Calculated maximum zone-centre phonon frequency without LO shift, effective electron mass and formation energy of crystals of space group R3

What follows is a table of maximum zone-centre phonon frequency without LO shift, effective electron mass and formation energy for 11 crystals of space group R3, computed with the unnamed code at the r2SCAN level. The mean atomic mass is included for reference and comes from the formula, not from the calculations.

| crystal | max. phonon at Γ, no LO shift (cm⁻¹) | electron mass (mₑ) | formation energy (eV/atom) | mean atomic mass (u) |
|---|---|---|---|---|
| ScAl3O6 | 732.3 | 2.664 | -3.3955 | 22.2 |
| LuAl3O6 | 751.9 | 0.418 | -3.3661 | 35.2 |
| LuScAlBiO6 | 680.0 | 1.132 | -2.9425 | 55.2 |
| MgTi2GeO6 | 736.6 | 2.406 | -2.7372 | 28.9 |
| ScAlGaBiO6 | 709.2 | 0.731 | -2.5404 | 44.7 |
| ScGa3O6 | 682.6 | 0.336 | -2.4861 | 35.0 |
| ScIn3O6 | 621.7 | 0.290 | -2.3185 | 48.5 |
| Mg2GeSnO6 | 672.0 | 0.343 | -2.2843 | 33.6 |
| Zn2GeSnO6 | 665.0 | 0.232 | -1.7127 | 41.8 |
| Ga5InN6 | 694.6 | 0.156 | -0.5347 | 45.6 |
| Si11Ge | 508.9 | 0.274 | 0.0158 | 31.8 |

Across the table, crystals with a larger effective electron mass tend to have a lower formation energy, although the trend is not strict. An example that runs the other way is MgTi2GeO6, whose effective electron mass of 2.406 mₑ is larger than the 0.418 mₑ of LuAl3O6, while its formation energy, -2.7372 eV/atom, is higher than the -3.3661 eV/atom found for LuAl3O6.